Computed formation energy and mean nearest-neighbour distance for a set of crystals that contain zirconium

The table below collects the calculated formation energy and mean nearest-neighbour distance of 10 crystals that contain zirconium, obtained with PBE in the unnamed plane-wave code.

| crystal | formation energy (eV/atom) | mean nearest-neighbour distance (Å) |
|---|---|---|
| Zr3HfSi4 (Pmm2) | −0.5403 | 2.72 |
| LiZrNbAu (Pmm2) | −0.0385 | 2.70 |
| Zr4Pd3PtSi2Ge2 (Pm) | −1.0008 | 2.61 |
| Ba2ZrTiO6 (Fm-3m) | −3.1899 | 2.20 |
| Zr2TiSe6 (Immm) | −0.9152 | 2.74 |
| ZrOs (CsCl type) | −0.5488 | 2.84 |
| ZrCu (Cmcm) | −0.1451 | 2.66 |
| ZrHf3N2 (Imma) | −1.2051 | 2.24 |
| ZrHfTi2Se8 (Amm2) | −0.8905 | 2.63 |
| Ba4ZrHfPb2O12 (P4/mmm) | −2.4745 | 2.29 |

Across the table, the mean nearest-neighbour distance is largest for ZrOs (2.84 Å) and smallest for Ba2ZrTiO6 (2.20 Å). As a rule, the mean nearest-neighbour distance tends to be larger where the formation energy is higher. For LiZrNbAu, the formation energy of −0.0385 eV/atom exceeds the −0.5488 eV/atom of ZrOs, yet its mean nearest-neighbour distance is smaller, 2.70 Å against 2.84 Å, contrary to the trend.